## Minimum direct gap and mean nearest-neighbour distance across single layers that contain iodine

Table below has 16 single layers that contain iodine. Columns: minimum direct gap and mean nearest-neighbour distance. All values calculated with rev-vdW-DF2 in VASP 6.6.1.

```
crystal    minimum direct gap (eV)  mean nearest-neighbour distance (Å)
InI                            2.3                                3.226
La2GeI2                        0.4                                3.161
PbIBr                          3.0                                3.123
Tl2ICl                         2.1                                3.117
In2IBr                         2.0                                3.114
GeI2                           2.5                                3.018
GeIBr                          2.7                                2.899
LuTlPI                         2.7                                2.861
PbIF                           2.7                                2.831
TlAuI4                         0.7                                2.817
Ag2IBr                         1.6                                2.786
YbGePI                         1.2                                2.763
Sn2SbS2I3                      1.2                                2.759
CaSnI2F2                       2.4                                2.708
TiAsI                          0.8                                2.634
Mg3ICl5                        4.8                                2.552
```

Checked mean nearest-neighbour distance against minimum direct gap. No clear relation in this set.